### Elastic constant C13 and Young's modulus, computed for crystals that contain oxygen

VASP calculations with PBEsol supplied the elastic constant C13 and Young's modulus of the 8 crystals that contain oxygen tabulated below. Mean atomic masses in the table come directly from the formulas, not from the calculations.

```
crystal,structure,C13 (GPa),mean atomic mass (u),Young's modulus (GPa)
HfO2,P4_2/mnm,158,70.2,277
GeSnO4,P-42_1m,151,42.6,269
ZrSeO,P4/nmm,104,62.1,219
Y2ScAlO6,R-3,60,34.6,204
LiBiO3,R-3c,79,52.8,163
K2SrSb2O7,I4/mmm,43,43.4,137
GaIn2Cu3O6,P-3m1,111,48.8,110
BaTeO4,I4_1/a,41,54.8,65
```

A higher Young's modulus goes, on the whole, with a higher elastic constant C13. Compared with GaIn2Cu3O6, Y2ScAlO6 has a higher Young's modulus, 204 GPa against 110 GPa. Even so, its elastic constant C13 of 60 GPa is lower than that of GaIn2Cu3O6, 111 GPa.